**Density of states near the Fermi level, volume per atom, Fermi velocity and density computed for a set of crystals that contain tungsten**

We calculated density of states near the Fermi level, volume per atom, Fermi velocity and density for 8 crystals that contain tungsten. All values come from rVV10 calculations carried out in VASP.

| crystal | DOS within 0.2 eV of the Fermi level (states/eV per atom) | volume per atom (Å³) | mean Fermi velocity (×10⁵ m/s) | density (g/cm³) |
|---|---|---|---|---|
| ReW2 (Fmmm) | 0.8 | 16.18 | 6.307 | 18.952 |
| WSe3 (ReO3 type) | 0.8 | 30.98 | 5.534 | 5.639 |
| CuIrWMo (Pmm2) | 0.7 | 14.98 | 3.924 | 14.843 |
| WS3 (ReO3 type) | 0.7 | 26.14 | 5.015 | 4.447 |
| NbW (CsCl type) | 0.7 | 17.38 | 7.290 | 13.220 |
| WMo3 (P2/m) | 0.6 | 16.23 | 6.911 | 12.063 |
| WMo (Cmmm) | 0.5 | 16.30 | 7.429 | 14.248 |
| WTe2 (CdI2 type) | 0.4 | 26.98 | 3.472 | 9.009 |

Crystals with a higher density tend to have a smaller volume per atom, though not in every case. The comparison of ReW2 with CuIrWMo runs against the tendency: the density of ReW2 is higher (18.952 g/cm³ against 14.843 g/cm³), whereas its volume per atom is larger (16.18 Å³ against 14.98 Å³). The higher density of ReW2 compared with CuIrWMo comes entirely from its heavier atoms. Its mean atomic mass is 184.6 u, while that of CuIrWMo is 133.9 u, and this difference is large enough to offset the larger volume per atom of ReW2. Of the crystals in the table, 3 contain molybdenum. Their mean volume per atom is 15.84 Å³, against 23.53 Å³ for the others.